**Transverse speed of sound and Young's modulus in crystals that contain lanthanum**

The table lists the transverse speed of sound and Young's modulus of 11 crystals that contain lanthanum. All values were calculated with SevenNet-l3i5 in SevenNet.

| crystal | structure | transverse speed of sound (km/s) | Young's modulus (GPa) |
|---|---|---|---|
| La2YAu3O6 | C2/m | 1.602 | 56 |
| ThLaPt4Si4 | Cmmm | 1.846 | 107 |
| La8SeS7O4 | Pm | 2.187 | 66 |
| RbLaSn2S6 | P4/mmm | 2.312 | 60 |
| LaTi2BiO6 | P4/mmm | 2.427 | 117 |
| BaLaRu2O6 | Fm-3m | 2.775 | 152 |
| LaFeSO2 | P4/mmm | 2.792 | 119 |
| LaYSi2O7 | C2/c | 3.235 | 118 |
| KLaNb2O6 | P4/mmm | 3.442 | 176 |
| LaScTiAlO6 | R3 | 3.575 | 171 |
| LaLuAl2O6 | Fm-3m | 4.028 | 297 |

In most cases a higher Young's modulus goes with a higher transverse speed of sound. This is a tendency, not a law. An exception: ThLaPt4Si4 has a higher Young's modulus than RbLaSn2S6 (107 GPa against 60 GPa). Its transverse speed of sound is lower all the same (1.846 km/s against 2.312 km/s).

BaLaRu2O6 and LaYSi2O7 form a further exception. With 152 GPa, BaLaRu2O6 has a higher Young's modulus than LaYSi2O7 with 118 GPa. But the transverse speed of sound of BaLaRu2O6 is lower: 2.775 km/s for BaLaRu2O6, 3.235 km/s for LaYSi2O7. LaLuAl2O6 has the highest transverse speed of sound in the table, 4.028 km/s. La2YAu3O6 has the lowest transverse speed of sound, 1.602 km/s.

The calculations describe each crystal but not its preparation. Some of these crystals are purely theoretical.